The table lists the maximum shift of a host atom and density of states near the Fermi level of 8 hafnium vacancies, calculated with PBEsol in the unnamed plane-wave code.

```
crystal   crystal structure                                                     defect  max. shift of a host atom (Å)  DOS within 0.4 eV of the Fermi level (states/eV per atom)
Zr2Hf3N5               R-3m                 Hf vacancy (site 2 of 2), cell of 29 atoms                           0.10                                                       0.24
Hf4WC5                 R-3m                 Hf vacancy (site 1 of 2), cell of 29 atoms                           0.14                                                       0.28
HfTa4C5                R-3m                               Hf vacancy, cell of 39 atoms                           0.08                                                       0.29
YZrHf2                 Pmm2  Hf vacancy (next to 6 Hf, 2 Y and 4 Zr), cell of 31 atoms                           0.24                                                       1.10
HfCo2           cubic Laves                               Hf vacancy, cell of 23 atoms                           0.43                                                       1.28
HfTiN2                   C2                 Hf vacancy (site 3 of 3), cell of 35 atoms                           0.15                                                       0.34
Hf3CN2                 Immm                 Hf vacancy (site 2 of 2), cell of 29 atoms                           0.12                                                       0.21
HfP                P6_3/mmc                               Hf vacancy, cell of 31 atoms                           0.12                                                       0.32
```

In most cases, a crystal whose maximum shift of a host atom is larger also has a higher density of states near the Fermi level. Compare the Hf vacancy in Hf3CN2 with the Hf vacancy in HfTa4C5: the maximum shift of a host atom is 0.12 Å and 0.08 Å, so the Hf vacancy in Hf3CN2 has the larger maximum shift of a host atom. The density of states near the Fermi level of the Hf vacancy in Hf3CN2 (0.21 states/eV per atom) is nevertheless lower than that of the Hf vacancy in HfTa4C5 (0.29 states/eV per atom). The maximum shift of a host atom ranges from 0.08 Å for the Hf vacancy in HfTa4C5 to 0.43 Å for the Hf vacancy in HfCo2.